For this exercise we take 16 crystals of space group Fm-3m and tabulate their density and volume per atom. Every value was calculated with PBE, using VASP 6.6.1.

| crystal | density (g/cm³) | volume per atom (Å³) |
|---|---|---|
| FeNi7 | 8.81 | 11.00 |
| K2NbVO6 | 4.36 | 12.12 |
| Mg2ZrTiO6 | 3.76 | 12.54 |
| LaF3 | 6.46 | 12.59 |
| Sr2MgWO6 | 6.23 | 12.77 |
| In6IrSi2O8 | 6.75 | 15.43 |
| MnNi6Se8 | 6.89 | 16.68 |
| Rb2NaYF6 | 3.62 | 18.20 |
| Sr2NiWS6 | 4.83 | 20.98 |
| Sr2MgReS6 | 4.30 | 22.33 |
| Na2TiCl6 | 2.22 | 25.44 |
| Cs2LiLaCl6 | 3.25 | 31.85 |
| Cs2KScCl6 | 2.76 | 33.90 |
| Cs2SnCl6 | 3.21 | 34.37 |
| Cs2PbCl6 | 3.59 | 35.27 |
| Cs2TlSbBr6 | 4.15 | 42.84 |

At one end of the range of volumes per atom stands Cs2TlSbBr6, with 42.84 Å³. At the other end is FeNi7, with 11.00 Å³. Crystals with a larger volume per atom tend, on the whole, to have a lower density. Compare MnNi6Se8 with K2NbVO6: MnNi6Se8 has the larger volume per atom, 16.68 Å³ as against 12.12 Å³, and yet its density (6.89 g/cm³) is higher than that of K2NbVO6 (4.36 g/cm³). Even with its larger volume per atom, MnNi6Se8 is denser than K2NbVO6. This is explained entirely by the mean atomic mass, 69 u for MnNi6Se8 compared with 32 u for K2NbVO6, because density equals mean atomic mass over volume per atom. A near match in volume per atom between Mg2ZrTiO6 and LaF3 (12.54 Å³ against 12.59 Å³) does not carry over to the density, which is 3.76 g/cm³ for Mg2ZrTiO6 and 6.46 g/cm³ for LaF3. If we group together the 5 crystals that contain caesium, their volumes per atom average 35.65 Å³. The other crystals average 16.37 Å³.